Table of band gaps for crystals of four elements

Calculated values, PW91 in SIESTA 5.4.2: band gaps for 13 crystals of four elements, one row per crystal. The crystal structures had been relaxed with r2SCAN before these calculations. Unlike the other columns, the mean atomic mass is not computed but read off the formula.

| crystal | structure | band gap (eV) | mean atomic mass (u) |
|---|---|---|---|
| KScPb2O6 | Amm2 | 0.0 | 59.4 |
| NbWSiC | R3m | 0.0 | 79.2 |
| ZrTa2NbSi8 | Amm2 | 0.0 | 64.2 |
| PdPt3Si2Ge2 | Pm | 0.0 | 111.6 |
| Zr2Hf3Ti2Si5 | C2 | 0.0 | 79.5 |
| Sn4Pb2Se5S | Cm | 0.2 | 109.7 |
| Ba2LaRuO6 | R-3 | 0.2 | 61.1 |
| Zr3HfSn4S16 | P2/m | 0.3 | 60.0 |
| LaHfNO2 | Pmma | 1.3 | 72.7 |
| La2MgTiO6 | P4/mmm | 1.9 | 44.6 |
| KScTi2O6 | Amm2 | 2.4 | 27.6 |
| KScZr2O6 | Amm2 | 3.3 | 36.2 |
| KScHf2O6 | Amm2 | 3.4 | 53.7 |

The series KScTi2O6 2.4 eV, KScZr2O6 3.3 eV, KScHf2O6 3.4 eV shows the band gap going up with each step down the group. The mean atomic mass and the band gap tend to move in opposite directions in this table, although a few rows break the pattern. I note LaHfNO2 as an exception. Against KScPb2O6, it has the higher mean atomic mass (72.7 u against 59.4 u), while its band gap is larger (1.3 eV against 0.0 eV). The 4 crystals that contain potassium have a mean band gap of 2.3 eV, the others one of 0.4 eV.